I ran G0W0@HSE06 calculations in VASP for 7 crystals that contain sulfur. The table gives their band gaps. Before these calculations, the structures were relaxed with r2SCAN+D3(BJ). The mean atomic mass is simply taken from the composition.

| crystal | structure | mean atomic mass (u) | band gap (eV) |
|---|---|---|---|
| CS2 | rutile | 25.4 | 5.7 |
| SeC2S2N2 | Pnma | 27.9 | 4.7 |
| SO2 | Aea2 | 21.4 | 6.9 |
| H5C9SClO | P-1 | 11.6 | 3.2 |
| ZrHfS4 | P-3m1 | 66.3 | 2.0 |
| ZrS2 | CdI2 type | 51.8 | 1.9 |
| PtS2 | CdI2 type | 86.4 | 1.5 |

Crystals with a higher mean atomic mass mostly have a smaller band gap. It is a tendency, not a strict rule. CS2 is one case that doesn't fit. Its mean atomic mass of 25.4 u is higher than the 11.6 u of H5C9SClO. Its band gap of 5.7 eV is larger than the 3.2 eV of H5C9SClO. The band gap of SO2 is the largest here, 6.9 eV. The band gap of PtS2 is the smallest, 1.5 eV.